### Elastic constant C44, shear modulus and lattice parameter a of crystals of space group P4mm that contain molybdenum

What we had here were 16 crystals of space group P4mm that contain molybdenum, and for each of them we calculated the elastic constant C44, shear modulus and lattice parameter a with PBEsol, using the unnamed code.

| crystal | C44 (GPa) | shear modulus (GPa) | a (Å) |
|---|---|---|---|
| CuRuMo2 | 47.60 | 63.1 | 3.1643 |
| TiTaMo2 | 71.57 | 79.5 | 3.1414 |
| TiMoGe2 | 74.82 | 91.4 | 3.3635 |
| TiTaAlMo | 85.24 | 78.8 | 3.2489 |
| HfTi2MoN4 | 86.06 | 142.8 | 3.0532 |
| PtRhMo2 | 104.66 | 103.2 | 2.7157 |
| TiAlWMo | 116.51 | 96.1 | 3.2033 |
| TaW2Mo | 116.63 | 128.3 | 3.1711 |
| TiMoCN | 132.51 | 165.6 | 3.0207 |
| CoCu2Mo | 134.39 | 85.9 | 2.6470 |
| TaWMo2N2 | 142.86 | 167.3 | 3.0440 |
| AlNiRuMo | 149.22 | 109.8 | 2.8042 |
| AlRhRuMo | 164.85 | 127.3 | 2.8421 |
| WMoSi2Ge2 | 182.00 | 169.4 | 3.2491 |
| TiCo3Rh3Mo | 192.97 | 155.1 | 3.6865 |
| Mo2Si3Ge | 193.49 | 177.1 | 3.2165 |

As a tendency rather than a strict rule, the crystals with the higher elastic constants C44 also had the higher shear moduli. Take CoCu2Mo and HfTi2MoN4. CoCu2Mo had a higher elastic constant C44 (134.39 GPa vs. 86.06 GPa) but a lower shear modulus (85.9 GPa vs. 142.8 GPa), which went against the trend. We saw the same thing again with AlRhRuMo and TiMoCN. Of the two, AlRhRuMo had the higher elastic constant C44 (164.85 GPa versus 132.51 GPa), and still it had the lower shear modulus, 127.3 GPa versus 165.6 GPa. Mo2Si3Ge stood out with the highest elastic constant C44 of the set, 193.49 GPa, and CuRuMo2 with the lowest elastic constant C44, 47.60 GPa. TiTaAlMo had an elastic constant C44 of 85.24 GPa and HfTi2MoN4 one of 86.06 GPa, nearly equal, yet the shear modulus of TiTaAlMo was 78.8 GPa and that of HfTi2MoN4 was 142.8 GPa.